Crystals that contain niobium: minimum optical phonon frequency, mean nearest-neighbour distance and maximum zone-centre phonon frequency without LO shift

The table below lists the minimum optical phonon frequency, mean nearest-neighbour distance and maximum zone-centre phonon frequency without LO shift of 8 crystals that contain niobium. All values were calculated with PBEsol in Quantum ESPRESSO 7.5.

```
crystal                    min. optical phonon at Γ (cm⁻¹)  mean nearest-neighbour distance (Å)  max. phonon at Γ, no LO shift (cm⁻¹)
TaNb2W5 (I4/mmm)                                     141.8                               2.7654                                 265.4
TiNbRu6 (P4/mmm)                                     117.6                               2.6918                                 235.5
NaNbSe2 (P6_3/mmc)                                    39.1                               2.6833                                 314.4
NbCo2Rh (P4/mmm)                                     159.8                               2.5962                                 254.6
Hf2NbCN2 (I4mm)                                      130.0                               2.2186                                 609.4
AgNbO3 (cubic perovskite)                           -178.8                               2.1368                                 502.1
Na2TaNbO6 (P4/mmm)                                  -148.9                               2.1305                                 883.2
KNbO3 (R3m)                                          177.9                               2.0723                                 567.5
```

When the crystals are compared, those with a larger mean nearest-neighbour distance usually show a lower maximum zone-centre phonon frequency without LO shift, though there may be exceptions. An exception is TaNb2W5: its mean nearest-neighbour distance is larger than that of TiNbRu6 (2.7654 Å against 2.6918 Å), yet its maximum zone-centre phonon frequency without LO shift is higher (265.4 cm⁻¹ against 235.5 cm⁻¹).

It is worth explaining the negative values in the phonon table. They are imaginary frequencies, and an imaginary frequency indicates that the structure is unstable in its current form.